# Point defects in crystals that contain oxygen, calculated maximum atomic spin moment, maximum gap near the Fermi level, change in volume per atom and distance to the site's neighbours

This page collects calculated maximum atomic spin moment, maximum gap near the Fermi level, change in volume per atom and distance to the site's neighbours for 6 point defects in crystals that contain oxygen. The calculations were carried out in the unnamed code at the PBEsol level.

| crystal | crystal structure | defect | max. spin moment of an atom (μB) | max. gap near the Fermi level (eV) | change in volume (%) | mean distance to neighbours (Å) |
|---|---|---|---|---|---|---|
| Y2O3 | P-3m1 | 3.7% As | 0.37 | 2.7 | 4.886 | 2.650 |
| PbTiO3 | P2_1/m | Bi-doped, cell of 30 atoms | 0.12 | 2.4 | -0.076 | 2.385 |
| Ga2O3 | C2/m | Fe-doped, cell of 40 atoms | 3.88 | 1.0 | 0.401 | 2.035 |
| ScFeBi2O6 | R3 | Mn-doped, cell of 40 atoms | 3.68 | 0.5 | -0.214 | 2.030 |
| GeO2 | P3_121 | Li-doped, cell of 27 atoms | 0.70 | 2.0 | 0.348 | 1.889 |
| BiVO4 | I4_1/amd | 12.5% W | 0.40 | 2.5 | 1.432 | 1.776 |

When the crystals are compared by maximum atomic spin moment, those with the larger values are mostly found to have a smaller maximum gap near the Fermi level. This does not hold for every pair. Y2O3 with 3.7% As has a larger maximum atomic spin moment than Bi-doped PbTiO3 (0.37 μB against 0.12 μB), but a larger maximum gap near the Fermi level (2.7 eV against 2.4 eV).